Films with (001) faces: mean nearest-neighbour distance and work function

Here 17 films with (001) faces appear with their mean nearest-neighbour distance and work function, each computed with PBEsol using GPAW 26.7.0.

| crystal | crystal structure | film | mean nearest-neighbour distance (Å) | work function (eV) |
|---|---|---|---|---|
| LiAg2(001) | – | 14 Å, Ag at the surface | 2.767 | 4.1 |
| CuAuSn(001) | I4/mmm | 19.2 Å | 2.705 | 4.6 |
| InBi(001) | P4/nmm | 9.7 Å | 3.051 | 4.4 |
| Ga4Ni3(001) | C2/m | 9.1 Å | 2.375 | 4.5 |
| HfVGa(001) | – | 7 Å, Ga at the surface | 2.654 | 3.7 |
| WMo(001) | Imma | 13.3 Å | 2.669 | 4.8 |
| HfVPb(001) | – | 7 Å, Pb at the surface | 2.760 | 3.9 |
| VNi2(001) | Immm | 3.8 Å | 2.502 | 5.1 |
| CuSe2(001) | Pa-3 | 9.1 Å | 2.404 | 5.1 |
| Nb2Mo3(001) | – | 8 Å, Nb at the surface | 2.690 | 3.9 |
| NbCrC2(001) | – | 9 Å, Cr at the surface | 2.043 | 4.7 |
| KFeCl3(001) | Pnma | 21.3 Å | 2.539 | 4.1 |
| Co4BP3(001) | – | 11 Å, B at the surface | 2.123 | 4.9 |
| CsSi(001) | Cmcm | 9.7 Å | 2.943 | 1.9 |
| YSc2(001) | – | 8 Å, Sc at the surface | 3.263 | 2.9 |
| NiSi(001) | P2_13 | 4.5 Å | 2.273 | 4.8 |
| TaGe2(001) | Fddd | 6.7 Å | 2.661 | 4.4 |

The mean nearest-neighbour distance peaks at 3.263 Å for YSc2(001) and bottoms out at 2.043 Å for NbCrC2(001). Crystals with a larger mean nearest-neighbour distance mostly have a smaller work function. InBi(001) breaks the pattern relative to HfVGa(001). Its mean nearest-neighbour distance is larger (3.051 Å against 2.654 Å), and still its work function is larger (4.4 eV against 3.7 eV).